# Crystals of space group P4mm that contain lead: band gap and lattice parameter a

This table gives 10 crystals of space group P4mm that contain lead with their band gap and lattice parameter a, calculated in VASP with r2SCAN.

<table>
<tr><th>crystal</th><th>band gap (eV)</th><th>a (Å)</th></tr>
<tr><td>Re3Pb</td><td>0.00</td><td>4.114</td></tr>
<tr><td>Fe3Pb</td><td>0.00</td><td>3.848</td></tr>
<tr><td>ZnSn2Pb2Te5</td><td>0.00</td><td>4.401</td></tr>
<tr><td>CdSn2Pb2Te5</td><td>0.00</td><td>4.451</td></tr>
<tr><td>HgSn2Pb2Te5</td><td>0.00</td><td>4.448</td></tr>
<tr><td>ZnPbO2</td><td>1.81</td><td>3.969</td></tr>
<tr><td>SnPbBr2F2</td><td>2.39</td><td>4.121</td></tr>
<tr><td>HfSnPb2O6</td><td>2.92</td><td>5.791</td></tr>
<tr><td>SnPbCl2F2</td><td>2.93</td><td>4.062</td></tr>
<tr><td>BaZr2PbO6</td><td>3.66</td><td>4.179</td></tr>
</table>

No clear relation between lattice parameter a and band gap shows in this table. For the 6 crystals that contain tin, mean lattice parameter a is 4.546 Å. For all others it is 4.027 Å. Replacing one element by the next of its group, going down, moves lattice parameter a up at some steps and down at others: ZnSn2Pb2Te5 4.401 Å, CdSn2Pb2Te5 4.451 Å, HgSn2Pb2Te5 4.448 Å.